We now look at 12 crystals of space group R3. Their band gaps, as given below, come from PBEsol calculations carried out in GPAW. We take the crystal structures as relaxed earlier with LDA. The mean atomic mass is simply worked out from the formula, so it is not a result of the calculations.

```
crystal     band gap (eV)  mean atomic mass (u)
Fe4Si3Pb             0.00                 64.35
Ru2SnPbO6            0.00                 62.40
Al2GaInSe6           0.34                 71.23
SnPbBi2O6            2.03                 83.99
ScGaIn2O6            2.53                 44.03
La2SnPbO6            2.56                 69.97
Al2GaInO6            3.28                 33.45
Mg2TiGeO6            3.39                 26.51
ScAl5N6              3.77                 21.99
LuAl2GaO6            4.38                 39.47
YSc3O6               4.40                 31.98
YScAl2O6             4.54                 28.38
```

The band gap of ScGaIn2O6 (2.53 eV) is close to that of La2SnPbO6 (2.56 eV). Their mean atomic mass, however, is quite different, 44.03 u for ScGaIn2O6 and 69.97 u for La2SnPbO6. There is a general tendency for the mean atomic mass to be lower in crystals whose band gap is larger. Compare SnPbBi2O6 with Fe4Si3Pb. Although the band gap of SnPbBi2O6 (2.03 eV) is larger than that of Fe4Si3Pb (0.00 eV), the mean atomic mass of SnPbBi2O6 (83.99 u) is higher than that of Fe4Si3Pb (64.35 u). For the 4 crystals that contain lead, the mean band gap comes to 1.15 eV. The remaining crystals average 3.33 eV.